Using SIESTA at the PBEsol level, we calculated the density and volume per atom of 10 crystals of space group P-6m2 that contain sulfur. The results are tabulated below. Unlike the other columns, the mean atomic mass requires no calculation, as it is fixed by the formula.

```
crystal    mean atomic mass (u)  density (g/cm³)  volume per atom (Å³)
In6GeS                       99              5.5                30.060
In6SiS                       94              5.2                29.625
La4P2S3                      79              4.6                28.402
In6CS                        92              5.6                27.181
AlGaIn2S6                    52              4.1                21.077
TaInS2                       90              7.3                20.382
ScTaS2                       73              6.2                19.332
ZrTi7S8                      43              4.8                14.818
HfTi7S8                      48              5.4                14.731
Ti7NbS8                      43              4.9                14.503
```

In terms of volume per atom, the extremes are In6GeS (30.060 Å³) and Ti7NbS8 (14.503 Å³). On the whole, the volume per atom tends to rise with the mean atomic mass.

In6CS and La4P2S3 go against this tendency. In6CS has the higher mean atomic mass (92 u against 79 u), yet its volume per atom is smaller (27.181 Å³ against 28.402 Å³). Averaged over the 3 crystals that contain titanium, the volume per atom is 14.684 Å³. The remaining crystals average 25.151 Å³. The volume per atom increases at each step along In6CS 27.181 Å³, In6SiS 29.625 Å³, In6GeS 30.060 Å³, in which a single element is replaced by the next one down its group.